### Density of states near the Fermi level, formation energy and lattice parameter a for crystals of space group P-3m1 that contain silicon, as calculated

For 6 crystals of space group P-3m1 that contain silicon, the table gives the density of states near the Fermi level, formation energy and lattice parameter a. These are calculated values, obtained with PW91 in SIESTA. The mean atomic mass is fixed by the composition, so it is given here without any calculation.

```
crystal    DOS within 0.2 eV of the Fermi level (states/eV per atom)  formation energy (eV/atom)  mean atomic mass (u)  a (Å)
Cs2SiPbO4                                                       0.55                      -1.214                  70.6  3.480
SrSi2Ge2                                                        0.22                      -0.181                  57.8  4.448
SrAl2Si2                                                        0.13                      -0.363                  39.6  4.222
Cs2SiSnO4                                                       0.39                      -1.293                  59.6  3.478
SrCd2Si2                                                        0.70                      -0.052                  73.7  4.532
SrSi2Pb2                                                        0.27                      -0.032                 111.6  4.891
```

In this table the ranking by lattice parameter a and the ranking by formation energy are identical. Of all the crystals in the table, SrSi2Pb2 has the largest lattice parameter a, 4.891 Å, and Cs2SiSnO4 the smallest, 3.478 Å.